# Crystals that contain rhodium: computed basal-plane Drude plasma energy, volume per atom and c-axis product of resistivity and mean free path

For 7 crystals that contain rhodium, the basal-plane Drude plasma energy, volume per atom and c-axis product of resistivity and mean free path were obtained from PBEsol calculations carried out in GPAW 26.7.0, and the results are compiled below.

```
crystal            basal-plane Drude plasma energy (eV)  volume per atom (Å³)  c-axis product of resistivity and mean free path (×10⁻¹⁶ Ω m²)
AgRhIr2 (P3m1)                                     7.72                 14.52                                                            8.13
Al2CuRh (P3m1)                                     6.26                 14.02                                                            9.23
TiAl2Rh (P3m1)                                     3.92                 15.24                                                           12.63
AgRh (P3m1)                                        5.98                 15.08                                                           13.64
Cu2AgRh (P3m1)                                     6.88                 13.46                                                           13.88
BaRh2As2 (I4/mmm)                                  4.07                 20.89                                                           14.68
MgRhGe3 (I4mm)                                     6.15                 18.07                                                           33.35
```

Crystals with a higher basal-plane Drude plasma energy tend to show a smaller volume per atom. One counterexample is found in AgRhIr2, whose basal-plane Drude plasma energy is higher than that of Al2CuRh (7.72 eV against 6.26 eV) while its volume per atom is larger (14.52 Å³ against 14.02 Å³). The volumes per atom range from 13.46 Å³ for Cu2AgRh to 20.89 Å³ for BaRh2As2. Al2CuRh and MgRhGe3 have nearly the same basal-plane Drude plasma energy (6.26 eV and 6.15 eV) but clearly different volumes per atom (14.02 Å³ and 18.07 Å³). A mean volume per atom of 14.35 Å³ is found for the 3 crystals that contain silver, and of 17.05 Å³ for the others.